# Table: longitudinal speed of sound, volume per atom, elastic constant C11 and elastic constant C13 for crystals that contain lanthanum

Below are 8 crystals that contain lanthanum with their longitudinal speed of sound, volume per atom, elastic constant C11 and elastic constant C13, as calculated in the unnamed plane-wave code with PBEsol.

| crystal | longitudinal speed of sound (km/s) | volume per atom (Å³) | C11 (GPa) | C13 (GPa) |
|---|---|---|---|---|
| LaHfN2 (R-3m) | 6.0 | 13.974 | 343.3 | 137.4 |
| LaTaGe2O8 (I-4m2) | 6.4 | 12.611 | 319.3 | 123.0 |
| LaYGa2O6 (P4/mmm) | 7.0 | 11.205 | 345.9 | 120.3 |
| NaLaSn2O6 (P4/mmm) | 6.5 | 13.185 | 301.7 | 97.6 |
| LaN (wurtzite) | 4.5 | 21.305 | 132.2 | 82.3 |
| LaPtSb (P-6m2) | 3.7 | 24.677 | 179.9 | 54.9 |
| LaSc2S4I (P4/mmm) | 4.7 | 29.745 | 89.0 | 34.1 |
| La2Zn (I4/mcm) | 3.2 | 26.951 | 71.9 | 30.1 |

The largest volume per atom in the table belongs to LaSc2S4I (29.745 Å³), the smallest volume per atom to LaYGa2O6 (11.205 Å³). There is a rough trend that the elastic constant C11 is lower where the volume per atom is larger. LaHfN2 and LaTaGe2O8 go the other way. Although the volume per atom of LaHfN2 (13.974 Å³) is larger than that of LaTaGe2O8 (12.611 Å³), the elastic constant C11 of LaHfN2 (343.3 GPa) is higher than that of LaTaGe2O8 (319.3 GPa).